# Calculated mean nearest-neighbour distances for crystals of space group P4/mcc

The numbers below are calculated, not measured: mean nearest-neighbour distances for 11 crystals of space group P4/mcc, obtained with MACE-MPA-0 in MACE 0.3.16. The mean atomic mass isn't a calculated result. It follows directly from the chemical formula.

```
crystal	mean nearest-neighbour distance (Å)	mean atomic mass (u)
TaI4	2.924	137.7
SbTe4	2.873	126.4
Nb4CoP	2.597	76.9
Nb4FeSi	2.586	75.9
Nb4CoSi	2.584	76.4
Sr2ZrSnO6	2.197	48.1
Sr2HfTaO6	2.170	63.1
NbRuPb2O6	2.152	70.4
Sr2RuSnO6	2.145	49.1
Sr2HfTiO6	2.130	49.8
NbO4	1.739	31.4
```

In this set, TaI4 has the largest mean nearest-neighbour distance, 2.924 Å, and NbO4 the smallest, 1.739 Å. Looking down the columns, crystals with a higher mean atomic mass usually also show a larger mean nearest-neighbour distance. Compare NbRuPb2O6 with Sr2ZrSnO6. Although NbRuPb2O6 has the higher mean atomic mass, 70.4 u against 48.1 u, its mean nearest-neighbour distance of 2.152 Å is smaller than that of Sr2ZrSnO6, 2.197 Å.